**Calculated outward shift of the neighbours and maximum shift of a host atom for point defects in crystals that contain indium**

The table below lists the outward shift of the neighbours and maximum shift of a host atom of 9 point defects in crystals that contain indium. All values were calculated with PBEsol in CP2K.

<table>
<tr><th>crystal</th><th>crystal structure</th><th>defect</th><th>mean outward shift of neighbours (Å)</th><th>max. shift of a host atom (Å)</th></tr>
<tr><td>InTlSb4</td><td>P6/mmm</td><td>Sb-on-Tl antisite, cell of 36 atoms</td><td>-0.02</td><td>0.07</td></tr>
<tr><td>AlInO3</td><td>P6_3/mmc</td><td>Al-on-In antisite, cell of 40 atoms</td><td>-0.18</td><td>0.18</td></tr>
<tr><td>In2SbP</td><td>P3m1</td><td>Sb vacancy (site 2 of 2), cell of 31 atoms</td><td>-0.36</td><td>0.68</td></tr>
<tr><td>InSb</td><td>zinc blende</td><td>Sb vacancy, cell of 31 atoms</td><td>-0.43</td><td>0.43</td></tr>
<tr><td>Al2GaInN4</td><td>I-4</td><td>Ga-on-In antisite, cell of 32 atoms</td><td>-0.14</td><td>0.14</td></tr>
<tr><td>Sc2GaInO6</td><td>P-3m1</td><td>Ga-on-Sc antisite, cell of 30 atoms</td><td>-0.08</td><td>0.10</td></tr>
<tr><td>Zr4AlInN2</td><td>P-6m2</td><td>Al-on-In antisite, −2% biaxial strain in the (0001) plane, cell of 32 atoms</td><td>-0.01</td><td>0.03</td></tr>
<tr><td>InCu7O4</td><td>C2/m</td><td>Cu vacancy (site 2 of 4), cell of 23 atoms</td><td>0.07</td><td>0.14</td></tr>
<tr><td>In2SeS</td><td>Pmn2_1</td><td>In vacancy (next to 1 In and 3 Se), cell of 31 atoms</td><td>-0.36</td><td>1.28</td></tr>
</table>

The largest outward shift of the neighbours in the table belongs to the Cu vacancy in InCu7O4 (0.07 Å). The smallest outward shift of the neighbours belongs to the Sb vacancy in InSb (-0.43 Å). Broadly, the outward shift of the neighbours moves against the maximum shift of a host atom: a larger maximum shift of a host atom mostly goes with a smaller outward shift of the neighbours. Compare the Cu vacancy in InCu7O4 with the Sb-on-Tl antisite in InTlSb4: the maximum shift of a host atom of the Cu vacancy in InCu7O4 is larger (0.14 Å against 0.07 Å), while its outward shift of the neighbours is larger (0.07 Å against -0.02 Å). This runs against the tendency. For the 3 crystals that contain oxygen, the mean outward shift of the neighbours comes to -0.06 Å. The remaining crystals give a mean of -0.22 Å.